The table below gives the density of states near the Fermi level and Fermi velocity of 11 crystals that contain tin. All values come from revPBE calculations carried out in FLEUR. We take the crystal structures from relaxations carried out beforehand with PBEsol.

```
crystal,structure,DOS within 0.2 eV of the Fermi level (states/eV per atom),mean Fermi velocity (×10⁵ m/s)
AgSn,P4/mmm,0.37,11.804
GeSn2C,P-4m2,0.16,3.795
PtSn,NiAs type,0.36,10.591
IrSn,NiAs type,0.38,8.168
NiCuSn,I4mm,0.38,7.313
SiSn,NiAs type,0.52,10.558
InAg2Sn,P4/mmm,0.32,11.615
AgSn2,I4/mmm,0.39,9.985
Pt3Sn,Cu3Au type,0.29,3.126
In2Sn,C2/m,0.50,11.714
CuSn,NiAs type,0.31,11.850
```

Among these crystals, SiSn has the highest density of states near the Fermi level, 0.52 states/eV per atom, and GeSn2C the lowest, 0.16 states/eV per atom. We find no clear connection between the density of states near the Fermi level and the Fermi velocity of these crystals.